# Computed density, mean nearest-neighbour distance, density of states near the Fermi level and formation energy for selected crystals of three elements

We calculated the density, mean nearest-neighbour distance, density of states near the Fermi level and formation energy for 10 crystals of three elements with PBE in VASP. The results are given in the table.

```
crystal   structure  density (g/cm³)  mean nearest-neighbour distance (Å)  DOS within 0.2 eV of the Fermi level (states/eV per atom)  formation energy (eV/atom)
Si4GePb        P3m1             4.51                               2.4184                                                       0.12                       0.224
ZnSn2O3        Immm             6.04                               2.1556                                                       0.13                      -1.073
Al3Pd4Pb         R3             9.02                               2.5819                                                       0.21                      -0.626
Hf2BC          R-3m            11.87                               2.3472                                                       0.39                      -0.718
Sc2AlBi3      P-6m2             7.38                               3.0130                                                       0.39                      -0.285
LuInAu2     Heusler            13.62                               3.0024                                                       0.42                      -0.660
TiGa5Co      P4/mmm             6.99                               2.5388                                                       0.42                      -0.329
VSiGe          I4mm             6.07                               2.6031                                                       0.43                      -0.239
Pt2RuTe6       C2/m             9.06                               2.6760                                                       0.46                      -0.307
TiMoN2          R3m             5.83                               1.9804                                                       0.56                      -0.780
```

In this set, the density of states near the Fermi level ranged from 0.12 states/eV per atom for Si4GePb to 0.56 states/eV per atom for TiMoN2. Sorting the crystals by density of states near the Fermi level left their density values in no recognisable order.